For 7 crystals of two elements, the formation energy, density and mean nearest-neighbour distance were calculated with PBEsol using GPAW, and the results are collected in the following table.

| crystal | formation energy (eV/atom) | density (g/cm³) | mean nearest-neighbour distance (Å) |
|---|---|---|---|
| SiO2 (C222_1) | -2.76 | 2.18 | 1.625 |
| Ge3N4 (I-43d) | -0.10 | 5.69 | 1.858 |
| CuF (zinc blende) | -0.70 | 5.02 | 2.070 |
| Al2Ni (I4/mmm) | -0.39 | 4.73 | 2.529 |
| MgNb3 (Cu3Au type) | 0.30 | 7.07 | 2.930 |
| Te5Se3 (I4/mmm) | 0.05 | 6.63 | 2.955 |
| AgSn2 (I4/mmm) | 0.00 | 8.39 | 3.011 |

- The formation energy spans from -2.76 eV/atom for SiO2 up to 0.30 eV/atom for MgNb3.
- On the whole, a higher density goes with a higher formation energy in this table.
- An exception to the tendency is found in CuF and Al2Ni, where the density is higher for CuF (5.02 g/cm³ versus 4.73 g/cm³) while the formation energy of CuF is lower (-0.70 eV/atom versus -0.39 eV/atom).